### Exercise: band gaps for crystals of space group Cm that contain sulfur

The table holds calculated band gaps for 15 crystals of space group Cm that contain sulfur. The method was LDA, and the program was FLEUR. The crystal structures were relaxed beforehand with r2SCAN+D3(BJ). The mean atomic mass is not a calculated result. It follows from the formula.

| crystal | mean atomic mass (u) | band gap (eV) |
|---|---|---|
| Hg4Se3S | 133.92 | 0.79 |
| GaSb3Te2Se2S2 | 91.23 | 0.29 |
| BiSbS3 | 85.38 | 0.74 |
| In2SeS | 85.17 | 1.00 |
| ReWS4 | 83.05 | 0.00 |
| Zr2Se3S | 75.24 | 0.34 |
| Zr2TiSe5S | 73.03 | 0.00 |
| ZrSnSe2S2 | 72.00 | 0.00 |
| WSnS4 | 71.80 | 0.00 |
| Sn2SeS3 | 68.76 | 0.94 |
| WMoS4 | 68.01 | 0.87 |
| HfMoS4 | 67.11 | 0.00 |
| Ga2SeS | 62.62 | 1.07 |
| TiMoS4 | 45.34 | 0.00 |
| Al2SeS | 41.25 | 1.33 |

The series Al2SeS 1.33 eV, Ga2SeS 1.07 eV, In2SeS 1.00 eV changes one element down a group. The band gap decreases at each step. Is the mean atomic mass related to the band gap here? The table shows no clear link.

With LDA, calculated band gaps usually come out smaller than measured ones.